# Values of work function and mean nearest-neighbour distance for a set of films with (001) faces

The table lists work function and mean nearest-neighbour distance for 14 films with (001) faces. I calculated every value with PBE, running VASP.

```
crystal          crystal structure                     film  work function (eV)  mean nearest-neighbour distance (Å)
Ta4N5(001)                    I4/m                    4.3 Å               3.028                                2.115
Ta4V3Mo2C9(001)                  –  14 Å, Mo at the surface               4.312                                2.122
AlNiCu3(001)                     –  11 Å, Al at the surface               4.413                                2.513
NiCu5(001)                    P2/m                   18.7 Å               4.798                                2.529
Al3Ru2(001)                      –   7 Å, Al at the surface               3.407                                2.536
Al2Ni(001)                       –  12 Å, Al at the surface               4.104                                2.563
ZrAs2(001)                    Pnma                    4.6 Å               4.905                                2.637
Al12Mo(001)                   Im-3                    3.8 Å               4.171                                2.687
Pd(001)                        fcc                    9.9 Å               5.080                                2.768
Ti(001)                        fcc                   12.3 Å               4.024                                2.824
AuSn4(001)                    Ccce                   13.3 Å               4.227                                2.838
Al(001)                        fcc                   22.2 Å               4.313                                2.852
LaY2Bi3(001)                     –   10 Å, Y at the surface               3.943                                3.200
LaSb(001)                rock salt                    9.8 Å               3.706                                3.225
```

Pd(001) has the largest work function in the table, at 5.080 eV, and Ta4N5(001) the smallest, at 3.028 eV. Between the work function and the mean nearest-neighbour distance there is no clear connection in these results. Take Ta4V3Mo2C9(001) and Al(001). Their work function is almost equal (4.312 eV against 4.313 eV), while their mean nearest-neighbour distance differs clearly (2.122 Å against 2.852 Å).